UPET calculations at the PET-OMat-S level supplied the Young's modulus and minimum optical phonon frequency of the 11 crystals of space group Pmn2_1 collected here.

```
crystal     Young's modulus (GPa)  min. optical phonon at Γ (cm⁻¹)
MgNi2AgGe2                  57.33                            60.12
RuSbAs                     193.97                            94.99
HfTiNi2Sn2                 179.30                            81.43
In2SbAs                     56.28                            39.59
PdRuSi2                    243.32                           107.75
ZrTaSiGe                    94.63                            58.74
InNi2Sb                     80.02                            77.81
InPd2Sb                     66.45                            60.78
Li2MgSiS4                   46.50                            81.76
ScTaB2                     374.49                           146.33
ZrTiPt2Si2                 232.19                            79.69
```

No other crystal in the table reaches the minimum optical phonon frequency of ScTaB2, 146.33 cm⁻¹, and none falls below that of In2SbAs, 39.59 cm⁻¹. In most rows, minimum optical phonon frequency and Young's modulus move together: a higher minimum optical phonon frequency usually comes with a higher Young's modulus. One pair that goes against it is Li2MgSiS4 and ZrTaSiGe. Although Li2MgSiS4 has the higher minimum optical phonon frequency, 81.76 cm⁻¹ compared with 58.74 cm⁻¹, its Young's modulus of 46.50 GPa is lower than the 94.63 GPa of ZrTaSiGe. The minimum optical phonon frequency of HfTiNi2Sn2 is 81.43 cm⁻¹, almost that of Li2MgSiS4, 81.76 cm⁻¹. Their Young's moduli, 179.30 GPa and 46.50 GPa, are clearly apart. Splitting the table helps: the 3 entries that contain indium average 59.39 cm⁻¹ in minimum optical phonon frequency, the remaining ones 88.85 cm⁻¹.